Using optB88-vdW as implemented in SIESTA, we obtain the elastic constant C13, elastic constant C11 and formation energy of 7 crystals that contain indium, shown in the table. The calculations do not produce the mean atomic mass, which follows from the chemical formula.

```
crystal     structure  C13 (GPa)  C11 (GPa)  formation energy (eV/atom)  mean atomic mass (u)
Y2InN3          P-3m1         80     303.79                      -1.483                    56
GaInS2            R3m         13      80.75                      -0.704                    62
GaInS2          P-6m2         16      84.15                      -0.778                    62
Ga3InSe2S2       P3m1         12      81.21                      -0.671                    68
Mg2InAgSe4      I-42m         42      59.46                      -0.872                    73
In2SeS            R3m         16      65.17                      -0.629                    85
In2SbP           P3m1         24      72.91                      -0.099                    96
```

The mean atomic mass mostly decreases as the elastic constant C11 increases: a higher elastic constant C11 usually comes with a lower mean atomic mass. The tendency does not hold for In2SbP and Mg2InAgSe4. With an elastic constant C11 of 72.91 GPa, In2SbP exceeds Mg2InAgSe4 (59.46 GPa) in this respect, but its mean atomic mass of 96 u is higher than that of Mg2InAgSe4, which is 73 u.